For this exercise we computed the density and formation energy of 8 crystals that contain selenium with PET-OMat-S+D3(BJ), using UPET, and collected the results in the following table. The column with the mean atomic mass is derived from the formula and does not come from the calculations.

```
crystal      structure  density (g/cm³)  formation energy (eV/atom)  mean atomic mass (u)
ZrSe2        CdI2 type              5.7                     -1.3472                  83.1
Mg3ZnSe2S2        Fmm2              3.2                     -1.1975                  45.0
ZnHgSeS           P3m1              6.5                     -0.4383                  94.3
ZnCd3Te2Se2       P3m1              5.6                     -0.4237                 102.0
W2TeSe3         Pmc2_1              9.5                     -0.4226                 122.0
WMoTe2Se2           Pm              8.5                     -0.3843                 115.5
GaIn3Te2Se2         Cm              5.5                     -0.3712                 103.4
Bi4TeSeS4           Cm              7.1                     -0.3698                 117.1
```

As for the formation energy, the two ends of the range are marked by Bi4TeSeS4 with -0.3698 eV/atom and by ZrSe2 with -1.3472 eV/atom. There is a general tendency in the table for the formation energy to increase as the mean atomic mass increases. Contrary to this tendency, W2TeSe3 has a higher mean atomic mass than GaIn3Te2Se2 (122.0 u against 103.4 u), while its formation energy is lower (-0.4226 eV/atom against -0.3712 eV/atom). If we split the table into the 5 crystals that contain tellurium and the remaining ones, the mean formation energy is -0.3943 eV/atom for the first group and -0.9943 eV/atom for the second.